Band gap and refractive index of crystals that contain tellurium

Listed below are the band gap and refractive index of 6 crystals that contain tellurium, as calculated with HLE16 in VASP. Before these calculations, all structures were relaxed with r2SCAN. The column with the mean atomic mass needs no calculation, since the formula alone determines it.

| crystal | band gap (eV) | mean atomic mass (u) | long-wavelength refractive index |
|---|---|---|---|
| AlGaCu2Te2Se2 (C2) | 1.373 | 79.62 | 2.7 |
| AlAgTe2 (I-42d) | 1.886 | 97.51 | 2.5 |
| Mg3ZnTe4 (P-43m) | 2.833 | 81.09 | 2.2 |
| MgTe (wurtzite) | 3.410 | 75.95 | 2.1 |
| BeTe (zinc blende) | 3.230 | 68.31 | 2.5 |
| ZnTe (zinc blende) | 2.119 | 96.49 | 2.5 |

In most cases, the crystal with the higher refractive index has the smaller band gap. BeTe and Mg3ZnTe4 go against this tendency. With a refractive index of 2.5, BeTe is above Mg3ZnTe4 (2.2), while the band gap of BeTe, 3.230 eV, is larger than that of Mg3ZnTe4, 2.833 eV. Looking at the band gap column, the values range from 1.373 eV for AlGaCu2Te2Se2 up to 3.410 eV for MgTe.